## Calculated minimum optical phonon frequency and shear modulus of crystals that contain carbon

The following table gives calculated values for the minimum optical phonon frequency and shear modulus of 16 crystals that contain carbon. The calculations were carried out in UPET 0.3.1 with PET-MAD-S 1.6. Unlike the other columns, the mean atomic mass does not come from the calculations but from the formula of each crystal.

| crystal | structure | min. optical phonon at Γ (cm⁻¹) | shear modulus (GPa) | mean atomic mass (u) |
|---|---|---|---|---|
| GePb2C | Pmn2_1 | 36.26 | 27.69 | 124.76 |
| HfTa3C4 | Pm-3m | 90.57 | 151.39 | 96.17 |
| Ta5NbC6 | P-3m1 | 67.56 | 136.61 | 89.14 |
| ScAuC | P6_3mc | −570.45 | 40.68 | 84.65 |
| VWC | I-4m2 | 122.74 | 104.69 | 82.26 |
| TiWC2 | Pmm2 | 189.28 | 171.04 | 63.93 |
| Zr3HfC2N2 | Cm | 129.88 | 159.54 | 63.02 |
| ScTaC2 | R-3m | 150.94 | 168.00 | 62.48 |
| Zn3Cd3C2S2 | Cmm2 | 21.44 | 22.39 | 62.15 |
| WSiC2 | Pm | 56.07 | 90.43 | 58.99 |
| Zr2TaSiC4 | P3m1 | 70.40 | 74.27 | 54.94 |
| NbMoCN | P6_3mc | 110.37 | 175.41 | 53.72 |
| Nb5C2N3 | R-3m | 83.64 | 97.71 | 53.06 |
| Zr2NbCN2 | Immm | 145.19 | 142.54 | 52.56 |
| HfTi2C3 | C2/m | 126.26 | 176.08 | 51.71 |
| Ti5WC3 | Cm | 141.39 | 67.14 | 51.02 |

Of the crystals in the table, HfTi2C3 has the highest shear modulus, 176.08 GPa, and Zn3Cd3C2S2 has the lowest, 22.39 GPa. There is a general tendency for the shear modulus to be higher where the minimum optical phonon frequency is higher. Not every crystal fits this picture. For Zr2NbCN2 the minimum optical phonon frequency is 145.19 cm⁻¹, which is higher than the 110.37 cm⁻¹ of NbMoCN, but for NbMoCN the shear modulus is 175.41 GPa, and that of Zr2NbCN2, 142.54 GPa, is lower. If we separate the 3 crystals that contain hafnium from the rest, we find an average shear modulus of 162.34 GPa for this group and 101.43 GPa for the remaining crystals.

It is customary to report imaginary phonon frequencies as negative values, and the table follows that practice. A negative frequency therefore shows that the structure is not stable in this form.